Band gap, electron affinity and ionisation energy for a set of films that contain silver

The following 8 films that contain silver were calculated with r2SCAN in VASP 6.6.1, and the table gives their band gap, electron affinity and ionisation energy. The calculations were performed on structures previously relaxed with PBE.

```
crystal,crystal structure,film,band gap (eV),electron affinity (eV),ionisation energy (eV)
Ag2CO3(001),P2_1/m,15.0 Å,1.1,5.27,6.342
InAgS2(110),I-42d,6.3 Å,1.8,4.28,6.081
AgCl(001),rock salt,5.6 Å,1.9,4.16,6.038
CrAgS2(11-20),R3m,7.1 Å,0.5,4.90,5.396
AgInTe2(100),P-42_1m,11.0 Å,0.6,4.74,5.319
NaAgO(110),half-Heusler,4.0 Å,1.0,3.88,4.915
TlAgTe(010),Pnma,9.9 Å,1.5,3.37,4.901
BaAgO2(001),–,"9 Å, Ba at the surface",1.0,3.34,4.307
```

The highest ionisation energy in the table belongs to Ag2CO3(001) (6.342 eV), the lowest to BaAgO2(001) (4.307 eV). In general, the electron affinity is larger where the ionisation energy is higher. The relation is a tendency, not a rule.

A counterexample is InAgS2(110) against CrAgS2(11-20): its ionisation energy is higher (6.081 eV against 5.396 eV), but its electron affinity of 4.28 eV is smaller than the 4.90 eV of CrAgS2(11-20). Another case: with ionisation energy values of 6.038 eV for AgCl(001) and 5.319 eV for AgInTe2(100), AgCl(001) has the higher ionisation energy, while its electron affinity of 4.16 eV is smaller than the value of 4.74 eV found for AgInTe2(100).